For 10 crystals that contain oxygen, the table gives the mean nearest-neighbour distances obtained from SevenNet-0 calculations in SevenNet. Unlike the other columns, the mean atomic mass comes from the formula rather than from the calculations.

| crystal | structure | mean nearest-neighbour distance (Å) | mean atomic mass (u) |
|---|---|---|---|
| Ba2TiNbO6 | P4/mmm | 2.2050 | 51.1 |
| BaSrCo2O6 | P-6m2 | 2.0748 | 43.9 |
| BaBiO3 | R-3 | 2.3073 | 78.9 |
| TaRuO4 | Cmmm | 2.0078 | 57.7 |
| Sr2ZrNbO6 | P4/mmm | 2.2231 | 45.5 |
| MgZn5O6 | C222 | 1.9987 | 37.3 |
| Hf3TiO8 | Cmmm | 2.1505 | 59.3 |
| YV2GaO8 | I-4 | 1.8316 | 32.4 |
| InGaZnO4 | R3m | 2.0110 | 44.8 |
| Ba2TaRuO6 | Fm-3m | 2.2010 | 65.3 |

The mean nearest-neighbour distance and the mean atomic mass tend to rise together: crystals with a larger mean nearest-neighbour distance mostly show a higher mean atomic mass. An exception is Sr2ZrNbO6 against Hf3TiO8: Sr2ZrNbO6 has the larger mean nearest-neighbour distance of the two (2.2231 Å against 2.1505 Å), yet its mean atomic mass of 45.5 u is lower than that of Hf3TiO8 (59.3 u). The mean nearest-neighbour distance ranges from 1.8316 Å for YV2GaO8 to 2.3073 Å for BaBiO3. Nearly equal in mean nearest-neighbour distance, at 2.0078 Å and 1.9987 Å, TaRuO4 and MgZn5O6 still differ clearly in mean atomic mass, at 57.7 u and 37.3 u.